I calculated the effective hole mass and effective electron mass of 9 crystals of space group Cm that contain oxygen with rev-vdW-DF2 in Quantum ESPRESSO 7.5, and the table below lists the results. I did not calculate the mean atomic mass. It comes from the chemical formula alone.

| crystal | mean atomic mass (u) | hole mass (mₑ) | electron mass (mₑ) |
|---|---|---|---|
| ZnPb3O4 | 94 | 0.5 | 0.6 |
| Sn8TeO7 | 74 | 0.9 | 0.7 |
| GeSn7O8 | 64 | 1.0 | 0.3 |
| GeSnO2 | 56 | 1.1 | 0.4 |
| CdSn3O4 | 67 | 1.6 | 0.4 |
| Ge3Sn5O8 | 59 | 1.7 | 0.4 |
| MgGeO2 | 32 | 1.8 | 0.8 |
| MgSn3O4 | 56 | 2.2 | 0.4 |
| ZnSn7O8 | 64 | 2.4 | 0.5 |

The largest effective electron mass here belongs to MgGeO2, at 0.8 mₑ. At the other end is GeSn7O8, with 0.3 mₑ. There is no clear tendency linking the effective electron mass to the mean atomic mass among these crystals.